We calculated minimum direct gap and ionisation energy for 14 films with (10-10) faces. The method was HSE06@PBE and the program was GPAW. The results are collected in the table below. A different method, r2SCAN, was used to relax the structures first.

| crystal | crystal structure | film | minimum direct gap (eV) | ionisation energy (eV) |
|---|---|---|---|---|
| SiGe(10-10) | P6_3mc | 10.2 Å, H-capped | 1.398 | 4.7 |
| Cd2SeS(10-10) | P6_3mc | 11.0 Å | 1.650 | 6.2 |
| AlGaInAs3(10-10) | P6_3mc | 7.1 Å | 1.653 | 5.3 |
| Mg3Se2S(10-10) | P-3m1 | 13.1 Å | 1.782 | 5.1 |
| ZnS(10-10) | P6_3mc | 4.4 Å | 1.797 | 5.7 |
| CdPbSe2(10-10) | P6_3mc | 11.0 Å | 1.988 | 5.7 |
| CdPbSeS(10-10) | P6_3mc | 7.1 Å | 2.323 | 5.8 |
| MgTe(10-10) | P6_422 | 14.2 Å | 2.505 | 6.1 |
| NaLaTe2(10-10) | R-3m | 7.9 Å | 2.726 | 5.6 |
| AlP(10-10) | wurtzite | 10.0 Å | 2.768 | 6.1 |
| ZnSe(10-10) | wurtzite | 6.9 Å | 2.880 | 6.4 |
| AlGa5N6(10-10) | P31m | 9.5 Å | 3.272 | 6.7 |
| AlN(10-10) | wurtzite | 16.2 Å | 4.164 | 6.6 |
| BeS(10-10) | wurtzite | 11.8 Å | 5.221 | 7.0 |

Sorting the rows by ionisation energy reveals a pattern. Crystals whose ionisation energy is higher tend to have a minimum direct gap that is larger, though not in every case. Cd2SeS(10-10) and NaLaTe2(10-10) go against this tendency. Cd2SeS(10-10) has the higher ionisation energy of the two (6.2 eV and 5.6 eV), but its minimum direct gap of 1.650 eV is smaller than that of NaLaTe2(10-10), which is 2.726 eV.